### A comparison of gap between filled and empty levels and defect formation energy across point defects in crystals that contain aluminium

The gap between filled and empty levels and defect formation energy of 13 point defects in crystals that contain aluminium are given in the table below. None of these values is measured: each was calculated with PBE in ABINIT.

| crystal | crystal structure | defect | gap between filled and empty levels (eV) | defect formation energy (eV) |
|---|---|---|---|---|
| Al2GaInO6 | R3 | Ga-on-In antisite, cell of 40 atoms | 2.93 | −0.79 |
| AlGaIn2O6 | R3 | Ga-on-In antisite (site 1 of 2), cell of 40 atoms | 1.93 | −0.50 |
| GaAlP2 | P-4m2 | Al-on-Ga antisite, cell of 32 atoms | 1.66 | −0.42 |
| Li2AlAgN2 | Pmn2_1 | Al interstitial, cell of 25 atoms | 0.00 | −0.05 |
| Al5BP6 | Cm | H interstitial, cell of 37 atoms | 0.36 | 0.24 |
| Al2GaAsP2 | Cm | Ga-on-Al antisite (site 2 of 4), cell of 24 atoms | 1.46 | 0.38 |
| Al2O3 | R-3c | O vacancy, cell of 39 atoms | 3.96 | 1.76 |
| AlGa3B2P6 | Pm | P-on-Ga antisite (site 2 of 3), cell of 24 atoms | 0.00 | 1.92 |
| Al2Ga3InP3N3 | P31m | N vacancy, cell of 35 atoms | 0.00 | 2.19 |
| AlGa5P6 | Cm | P-on-Ga antisite (site 5 of 5), cell of 24 atoms | 0.00 | 2.57 |
| AlB2P3 | P3m1 | B-on-P antisite (next to 4 B), cell of 24 atoms | 0.00 | 2.81 |
| Sc2AlN3 | Immm | N vacancy (site 1 of 2), cell of 29 atoms | 0.00 | 3.18 |
| Al5GaAs5P | Pm | As vacancy (site 2 of 5), cell of 23 atoms | 0.00 | 3.80 |

On the whole, crystals with a larger gap between filled and empty levels have a lower defect formation energy, although the pattern is not perfect. The O vacancy in Al2O3 and the Al-on-Ga antisite in GaAlP2 are a case where the tendency fails, since the O vacancy in Al2O3 has the larger gap between filled and empty levels (3.96 eV compared with 1.66 eV) but a defect formation energy that is higher (1.76 eV compared with −0.42 eV). A further exception is found with the Ga-on-Al antisite in Al2GaAsP2 and the Al interstitial in Li2AlAgN2. Here the Ga-on-Al antisite in Al2GaAsP2 has the larger gap between filled and empty levels (1.46 eV against 0.00 eV), yet its defect formation energy is higher than that of the Al interstitial in Li2AlAgN2 (0.38 eV against −0.05 eV). The defect formation energy is highest for the As vacancy in Al5GaAs5P, at 3.80 eV, and lowest for the Ga-on-In antisite in Al2GaInO6, at −0.79 eV. The mean defect formation energy is 0.16 eV for the 3 crystals that contain oxygen and 1.66 eV for all the others.

Each defect is neutral, and its energy is calculated for atoms exchanged with the pure elements.